In the table, calculated values of the effective hole mass and effective electron mass are given for 10 crystals that contain bismuth. The calculations were performed with VASP 6.6.1 at the mBJ level. The geometries used were obtained from a preceding relaxation with PBEsol. The column for the mean atomic mass is given by the formula and does not depend on the calculations.

```
crystal	structure	mean atomic mass (u)	hole mass (mₑ)	electron mass (mₑ)
Li2NbBiO6	R3	41.2	3.1	1.06
LiBiO3	R-3	52.8	2.9	0.55
Al2Ga2Bi2S9	Pbam	60.0	2.7	0.41
ScInBi2O6	R-3	67.4	2.5	0.60
NaSn2BiO6	R3	56.5	2.0	0.76
NaTiSnBiO6	R3	49.5	1.9	0.64
Sr2NbBiO6	I4/m	57.3	0.4	0.67
NbBiO4	Cmmm	61.0	0.4	0.71
NaBiTeSe	P3m1	109.6	0.2	0.41
NaLiBi2Se4	P4mm	95.5	0.1	0.13
```

Among the crystals listed, the effective hole mass is largest for Li2NbBiO6, at 3.1 mₑ, and smallest for NaLiBi2Se4, at 0.1 mₑ. A tendency is observed for the mean atomic mass to be lower where the effective hole mass is larger. Al2Ga2Bi2S9 goes against this: its effective hole mass is larger than that of NaTiSnBiO6 (2.7 mₑ against 1.9 mₑ), yet its mean atomic mass is higher (60.0 u against 49.5 u).

The possibility of making all of these crystals is not shown by these calculations, and some of the crystals exist only on paper.